**Computed change in volume per atom, substitution energy and distance to the site's neighbours of point defects in crystals that contain silicon**

Each row of the table is one of 20 point defects in crystals that contain silicon, and the columns give the change in volume per atom, substitution energy and distance to the site's neighbours. All values come from calculations with MACE-MPA-0, run in MACE.

| crystal | crystal structure | defect | change in volume (%) | substitution energy (eV) | mean distance to neighbours (Å) |
|---|---|---|---|---|---|
| LuScSi2O7 | C2 | Cd-doped, cell of 44 atoms | 2.0 | 6.9 | 2.344 |
| CoSi | P2_13 | Sb-doped, cell of 32 atoms | 4.4 | 5.8 | 2.696 |
| HfSiO4 | Cmmm | Sb-doped, cell of 24 atoms | 5.5 | 3.6 | 2.039 |
| V6Ni16Si7 | Fm-3m | Sb-doped, cell of 29 atoms | 3.7 | 2.7 | 2.375 |
| Si3N4 | I-43d | Ge-doped, cell of 28 atoms | 1.5 | 2.5 | 1.851 |
| SiC | zinc blende | V-doped, cell of 54 atoms | 0.7 | 2.1 | 1.940 |
| ThTc2Si2 | I4/mmm | Sn-doped, +1.6% biaxial strain in the (001) plane, cell of 25 atoms | 3.6 | 1.7 | 2.687 |
| TiSiO4 | Cmmm | Nb-doped, cell of 24 atoms | 1.5 | 1.6 | 1.994 |
| ZrTiMoSi6 | P2 | Y-doped, cell of 36 atoms | 1.2 | 1.4 | 2.803 |
| ZnAg2SiS4 | Pc | Cu-doped, cell of 32 atoms | -0.4 | 1.0 | 2.314 |
| Ru4SiGe3 | R3 | Ga-doped, cell of 32 atoms | 0.3 | 0.5 | 2.533 |
| Pt2Si3Sn2C3 | P3m1 | B-doped, cell of 40 atoms | 0.6 | 0.5 | 1.954 |
| SiGe | P2_1 | Sb-doped, cell of 32 atoms | 1.8 | 0.5 | 2.617 |
| TiSi | Cmmm | Hf-doped, cell of 32 atoms | 1.4 | 0.3 | 2.828 |
| CoSi2 | fluorite | Pt-doped, cell of 24 atoms | 2.8 | 0.3 | 2.480 |
| Ru2SiGe | P2_1 | Mn-doped, cell of 32 atoms | -0.7 | 0.1 | 2.728 |
| Si3Ge3Sn2 | Cm | Al-doped, cell of 32 atoms | -1.0 | 0.0 | 2.513 |
| SiO2 | P4_2/mnm | Al-doped, cell of 48 atoms | 0.3 | 0.0 | 1.879 |
| Si3Ge3N8 | Imm2 | O-doped, cell of 28 atoms | 1.2 | -1.7 | 2.035 |
| Ti3SiC2 | P6_3/mmc | N-doped, cell of 48 atoms | -0.1 | -1.8 | 2.130 |

The highest substitution energy in the table belongs to Cd-doped LuScSi2O7, at 6.9 eV. The lowest belongs to N-doped Ti3SiC2, at -1.8 eV. Crystals with a larger change in volume per atom mostly have a higher substitution energy as well, though not in every case.

Pt-doped CoSi2 and V-doped SiC go against this tendency. The change in volume per atom of Pt-doped CoSi2 (2.8 %) is larger than that of V-doped SiC (0.7 %), yet its substitution energy (0.3 eV) is lower than the substitution energy of V-doped SiC (2.1 eV). If the table is split into the 4 crystals that contain oxygen and the rest, the mean substitution energy is 3.0 eV for the first group and 1.0 eV for the second.